This table records the calculated work function and density of states near the Fermi level for 12 films with (11-20) faces. All calculations were done with r2SCAN in VASP. Before these calculations, the structures were relaxed with PBEsol.

```
crystal         crystal structure                     film  work function (eV)  DOS within 0.2 eV of the Fermi level (states/eV per atom)
Nb3VN4(11-20)               P-6m2                    5.8 Å                3.86                                                       0.58
W2MoN3(11-20)               P-6m2                    4.3 Å                4.32                                                       0.61
Si2GeC(11-20)                 R3m                    8.4 Å                4.50                                                       0.26
Lu2ZrB6(11-20)                  –  10 Å, Zr at the surface                3.87                                                       0.39
ZrWN2(11-20)                P-6m2                    7.3 Å                2.74                                                       0.27
CoNiO2(11-20)                R-3m                    8.3 Å                4.50                                                       0.41
Y2HfB6(11-20)                   –  10 Å, Hf at the surface                4.26                                                       0.52
Sr2N(11-20)                  R-3m                    5.7 Å                2.23                                                       0.59
CoPdO2(11-20)                R-3m                    5.6 Å                4.81                                                       0.44
Re(11-20)                     hcp                    6.9 Å                4.69                                                       0.85
NbWMo(11-20)                 P3m1                    9.0 Å                4.53                                                       0.64
SrGaCu2(11-20)               R-3m                    8.5 Å                3.62                                                       0.61
```

The values did not reveal any clear link between the density of states near the Fermi level and the work function. Although their density of states near the Fermi level was almost equal, at 0.58 states/eV per atom for Nb3VN4(11-20) and 0.59 states/eV per atom for Sr2N(11-20), the work function differed clearly, with 3.86 eV for Nb3VN4(11-20) and 2.23 eV for Sr2N(11-20). The density of states near the Fermi level ranged from 0.26 states/eV per atom for Si2GeC(11-20) to 0.85 states/eV per atom for Re(11-20), so these two crystals had the lowest and the highest density of states near the Fermi level in the set.